**Formation energy and shear modulus across crystals of four elements**

This table gathers the formation energy and shear modulus of 11 crystals of four elements, all computed at the PET-OMat-S level with UPET 0.3.1.

```
crystal     structure  formation energy (eV/atom)  shear modulus (GPa)
HfTi3CN3         Amm2                      -1.578                  161
HfTaNb2N4        P3m1                      -1.247                  164
YIr2ReSi2        Cmmm                      -0.660                   94
CoPt2IrSi4         Pm                      -0.651                   87
Zn4TeSe2S          P1                      -0.646                   26
BeFeNiSi        F-43m                      -0.483                  106
In2Pt10AsP       Pmmm                      -0.391                   57
CdPb2Te2Se     I4/mmm                      -0.388                   19
In6Ni4CuAu       Immm                      -0.152                   37
CsSrAl7Ge        P4mm                      -0.068                   14
MnCrCoRh       P4/mmm                       0.026                   80
```

Of all the entries, MnCrCoRh shows the highest formation energy and HfTi3CN3 the lowest: 0.026 eV/atom against -1.578 eV/atom. Where the shear modulus is higher, the formation energy is generally lower. The trend fails for MnCrCoRh against Zn4TeSe2S: MnCrCoRh leads in shear modulus (80 GPa against 26 GPa), but its formation energy is higher (0.026 eV/atom against -0.646 eV/atom).